Here you'll find 8 crystals that contain tin. For each, the band gap and effective electron mass were calculated with PBEsol+D3(BJ) in GPAW. All geometries were relaxed with PBE first, and the values here were calculated on those. PBEsol+D3(BJ) usually underestimates band gaps compared with measurements. Whether every one of these crystals can be made is not something these calculations show. A few exist only on paper.

| crystal | structure | band gap (eV) | electron mass (mₑ) |
|---|---|---|---|
| SnSiO4 | C2 | 2.9 | 1.09 |
| SiSn2CO8 | C2 | 2.4 | 0.62 |
| Ge2SnO6 | C222 | 2.3 | 0.50 |
| Na4SnS4 | P-42_1c | 2.0 | 0.31 |
| SnC2O6 | C222 | 2.0 | 0.59 |
| LiLaSn2O6 | Fm-3m | 1.3 | 0.20 |
| SiGeSn2O8 | Pm | 1.1 | 0.21 |
| Mg4SnPbO8 | F-43m | 0.9 | 0.17 |

SnSiO4 comes out on top for effective electron mass with 1.09 mₑ, while Mg4SnPbO8 sits at the bottom with 0.17 mₑ. In most cases, the crystals with a larger effective electron mass also show a larger band gap. Compare SnC2O6 with Ge2SnO6. Although the effective electron mass of SnC2O6 is larger (0.59 mₑ against 0.50 mₑ), its band gap is smaller, at 2.0 eV against 2.3 eV.